This table holds calculated elastic constant C13, elastic constant C33 and refractive index for 13 crystals of space group P4/mmm, obtained with PBE in VASP.

<table>
<tr><th>crystal</th><th>C13 (GPa)</th><th>C33 (GPa)</th><th>long-wavelength refractive index</th></tr>
<tr><td>Cs2IBr</td><td>4.5</td><td>23.89</td><td>1.747</td></tr>
<tr><td>Li6BrClO2</td><td>32.3</td><td>88.75</td><td>1.839</td></tr>
<tr><td>Sr2ZrHfO6</td><td>73.9</td><td>326.81</td><td>2.115</td></tr>
<tr><td>BaCaHf2O6</td><td>75.6</td><td>330.14</td><td>2.129</td></tr>
<tr><td>Ba2ZrHfO6</td><td>80.6</td><td>301.61</td><td>2.181</td></tr>
<tr><td>Ba2InAgO4</td><td>42.1</td><td>152.91</td><td>2.193</td></tr>
<tr><td>Ba2TaInO6</td><td>75.2</td><td>204.37</td><td>2.214</td></tr>
<tr><td>Ba2TiSnO6</td><td>89.8</td><td>264.61</td><td>2.331</td></tr>
<tr><td>HfAl2PbO6</td><td>114.8</td><td>315.29</td><td>2.504</td></tr>
<tr><td>LiLaTi2O6</td><td>122.2</td><td>303.88</td><td>2.518</td></tr>
<tr><td>LaGa2BiO6</td><td>115.1</td><td>289.67</td><td>2.570</td></tr>
<tr><td>HfAl2SnO6</td><td>116.5</td><td>316.59</td><td>2.605</td></tr>
<tr><td>HfAl2GeO6</td><td>118.5</td><td>342.43</td><td>2.636</td></tr>
</table>

Crystals with a higher elastic constant C13 mostly had a higher refractive index as well. A counterexample was BaCaHf2O6 compared with Ba2InAgO4. Its elastic constant C13 of 75.6 GPa exceeded the 42.1 GPa of Ba2InAgO4, but its refractive index of 2.129 was lower than the 2.193 of Ba2InAgO4. The series HfAl2GeO6 2.636, HfAl2SnO6 2.605, HfAl2PbO6 2.504 differed in one element only, taken down a group, and the refractive index fell throughout. The calculations gave no answer on whether each of these crystals can be made. Some have been described only on paper.